Computed work function, mean nearest-neighbour distance and surface energy of films with (001) faces

For 11 films with (001) faces, the table gives the work function, mean nearest-neighbour distance and surface energy, as calculated with PBE in GPAW.

\begin{tabular}{lrrrrr}
\hline
crystal & crystal structure & film & work function (eV) & mean nearest-neighbour distance (Å) & surface energy (J/m²) \\
\hline
Ta2VC3(001) & Immm & 14.0 Å & 4.013 & 2.143 & 3.465 \\
NbW2Si6(001) & C2/m & 9.0 Å & 4.231 & 2.541 & 2.511 \\
HfPdSi(001) & Pnma & 11.4 Å & 3.853 & 2.579 & 2.328 \\
Al2Co(001) & P2/m & 19.0 Å & 4.396 & 2.492 & 1.641 \\
Cu(001) & fcc & 16.3 Å & 4.521 & 2.560 & 1.425 \\
VO2(001) & rutile & 7.1 Å & 4.880 & 1.840 & 1.250 \\
Mn2As(001) & P4/nmm & 19.0 Å & 3.566 & 2.465 & 1.205 \\
VF2(001) & rutile & 4.9 Å & 2.769 & 2.028 & 0.985 \\
GaAu(001) & Pnma & 9.7 Å & 4.204 & 2.657 & 0.774 \\
In(001) & I4/mmm & 13.7 Å & 3.920 & 3.340 & 0.357 \\
InP(001) & rock salt & 11.1 Å & 4.627 & 2.718 & 0.322 \\
\hline
\end{tabular}

Of all entries, VO2(001) has the largest work function and VF2(001) the smallest: 4.880 eV and 2.769 eV. The mean nearest-neighbour distance does not follow the work function in any clear way. HfPdSi(001) and In(001) have nearly the same work function (3.853 eV and 3.920 eV) but clearly different mean nearest-neighbour distances: 2.579 Å and 3.340 Å.